Computed band gaps across crystals that contain oxygen

I run RS-DDH calculations in VASP for 11 crystals that contain oxygen, and the table shows the resulting band gaps. Before these calculations, HSE06 serves to relax the crystal structures. The column with the mean atomic mass needs no calculation beyond the formula.

| crystal | mean atomic mass (u) | band gap (eV) |
|---|---|---|
| SiO2 (P3_221) | 20.0 | 10.1 |
| HfSiO4 (I4_1/amd) | 45.1 | 8.0 |
| La2MgGeO6 (R-3) | 47.1 | 6.6 |
| La2MgSiO6 (R-3) | 42.6 | 6.0 |
| ZrO2 (P4_2/nmc) | 41.1 | 5.9 |
| LaAlO3 (cubic perovskite) | 42.8 | 5.3 |
| TaNbO5 (Cm) | 50.6 | 5.1 |
| ZnSnO3 (R-3) | 46.4 | 4.0 |
| PbTiO3 (P4mm) | 60.6 | 3.2 |
| SnO2 (P4_2/nmc) | 50.2 | 2.9 |
| Ti2SnPbO6 (I4mm) | 51.8 | 2.4 |

Of all the crystals here, SiO2 comes out with the largest band gap (10.1 eV), while Ti2SnPbO6 has the smallest (2.4 eV). On the whole, the mean atomic mass falls as the band gap rises: where the band gap is larger, the mean atomic mass tends to be lower.

Compare HfSiO4 with ZrO2. The band gap is 8.0 eV for HfSiO4 and 5.9 eV for ZrO2. The mean atomic mass is 45.1 u and 41.1 u. So HfSiO4 has the larger band gap and yet the higher mean atomic mass. Another exception comes from La2MgGeO6 and LaAlO3. The band gap of La2MgGeO6 is larger, at 6.6 eV compared with 5.3 eV for LaAlO3, but La2MgGeO6 still shows a mean atomic mass of 47.1 u, which is higher than the 42.8 u of LaAlO3.